Calculation of basal-plane product of resistivity and mean free path, c-axis Drude plasma energy and mean nearest-neighbour distance for crystals of space group P-3m1

Calculations were carried out with the unnamed plane-wave code at the r2SCAN level for 9 crystals of space group P-3m1. The basal-plane product of resistivity and mean free path, c-axis Drude plasma energy and mean nearest-neighbour distance obtained are listed below.

```
crystal,basal-plane product of resistivity and mean free path (×10⁻¹⁶ Ω m²),c-axis Drude plasma energy (eV),mean nearest-neighbour distance (Å)
Zr2WN3,6.621,7.0,2.23
VMoC2,7.408,4.8,2.14
AlGa2Co2,8.042,4.7,2.40
Al3Ni2Ru,10.775,5.2,2.50
LaSi2Ge2,11.232,5.0,2.58
In3Ni2,13.023,4.3,2.62
In3Pd2,13.293,4.9,2.76
Zr2VC3,15.410,4.0,2.24
In3Pt2,15.823,4.2,2.74
```

Where the basal-plane product of resistivity and mean free path is larger, the c-axis Drude plasma energy is mostly lower. A departure from this tendency is seen for Al3Ni2Ru and VMoC2. Although the basal-plane product of resistivity and mean free path of Al3Ni2Ru (10.775 ×10⁻¹⁶ Ω m²) is larger than that of VMoC2 (7.408 ×10⁻¹⁶ Ω m²), its c-axis Drude plasma energy is higher, at 5.2 eV against 4.8 eV. Descending one group in the series In3Ni2 4.3 eV, In3Pd2 4.9 eV, In3Pt2 4.2 eV, with all other elements unchanged, the c-axis Drude plasma energy is not altered in a consistent direction.